### Worked example: band gap and mean nearest-neighbour distance for crystals of space group Amm2 that contain sulfur

The band gap and mean nearest-neighbour distance of 12 crystals of space group Amm2 that contain sulfur are given below. These values come from calculations with r2SCAN in VASP.

\begin{tabular}{lrr}
\hline
crystal & band gap (eV) & mean nearest-neighbour distance (Å) \\
\hline
Hg4TeSeS2 & 0.000 & 2.630 \\
Nb6PbS16 & 0.000 & 2.377 \\
GaCuS2 & 0.000 & 2.269 \\
CdHg3SeS3 & 0.000 & 2.573 \\
Nb3Ag2TeS6 & 0.000 & 2.493 \\
ZnHg3S4 & 0.260 & 2.454 \\
AlAgS2 & 0.293 & 2.302 \\
Cs5KS6 & 1.894 & 2.774 \\
Zn4Se3S & 1.941 & 2.394 \\
MgCd3S4 & 1.984 & 2.497 \\
Mg3CdSeS3 & 2.538 & 2.481 \\
MgCdS2O8 & 4.586 & 1.581 \\
\hline
\end{tabular}

Take Nb6PbS16 (mean nearest-neighbour distance 2.377 Å) and Zn4Se3S (mean nearest-neighbour distance 2.394 Å). These values are close. The band gaps, 0.000 eV and 1.941 eV, are not. Sorting by the mean nearest-neighbour distance does not put the band gap in any clear order. The two quantities appear unrelated here. Some crystals here contain magnesium, namely 3 of them. Their band gap averages 3.036 eV. The rest average 0.488 eV.